# Reflectance at 589 nm and onset of strong absorption across crystals that contain sulfur

The table below lists the reflectance at 589 nm and onset of strong absorption of 7 crystals that contain sulfur, all calculated with r2SCAN (shifted to the HSE12 gap) in VASP 6.6.1.

```
crystal             reflectance at 589 nm (%)  onset of absorption above 10 per μm (eV)
Al2TeSeS (Cc)                              17                                     3.949
Al3GaTe2Se2S2 (P1)                         17                                     3.841
AlGaTeSeS (Cc)                             18                                     3.756
AlGa3Te2Se2S2 (P1)                         19                                     3.482
Ga2TeSeS (Cc)                              20                                     3.473
Cu2HgGeS4 (I-42m)                          26                                     2.475
Cu2HgGeTeS3 (Cm)                           30                                     2.076
```

The reflectance at 589 nm and the onset of strong absorption tend to move in opposite directions here. Where the reflectance at 589 nm is higher, the onset of strong absorption is usually lower. Split the table by whether the crystals contain aluminium: the 4 that do average 18 % in reflectance at 589 nm, the others 25 %.